The band gaps in this table were calculated for 11 crystals that contain rubidium with PBE0@PBE. The calculations were run in GPAW. The crystal structures had been relaxed with PBEsol before these calculations. The column for mean atomic mass needs no calculation, since it follows from the chemical formula. These results do not establish that every crystal listed can be made. Some of them are known only from calculations.

| crystal | structure | mean atomic mass (u) | band gap (eV) |
|---|---|---|---|
| RbMgF3 | P6_3/mmc | 33.35 | 10.06 |
| RbMgBO3 | P6_3/mmc | 28.10 | 6.86 |
| Rb2Ca2BrCl5 | Cmmm | 50.82 | 6.74 |
| Rb3TaO8 | I-42m | 47.11 | 6.36 |
| RbBr | CsCl type | 82.69 | 6.12 |
| RbK3I4 | Pm-3m | 88.80 | 5.66 |
| Rb3TaNb2O9 | Cm | 51.14 | 4.76 |
| CsRbSn2Pb2O7 | P3 | 75.55 | 4.67 |
| Rb8GeSnS8 | F-43m | 62.86 | 3.90 |
| CsRbSnBr6 | F-43m | 90.72 | 3.05 |
| Rb2SI3Br3 | R3m | 91.49 | 2.19 |

At 10.06 eV, the band gap of RbMgF3 is the largest listed here. The smallest value, 2.19 eV, is that of Rb2SI3Br3. In general, the mean atomic mass tends to be lower where the band gap is larger, though not in every case. Not every pair follows the pattern. For RbK3I4 and Rb8GeSnS8, the band gaps are 5.66 eV and 3.90 eV, so RbK3I4 has the larger band gap, yet the mean atomic masses are 88.80 u and 62.86 u, and the mean atomic mass of RbK3I4 is the higher one. The 3 crystals that contain tin have a mean band gap of 3.87 eV, and the others one of 6.09 eV.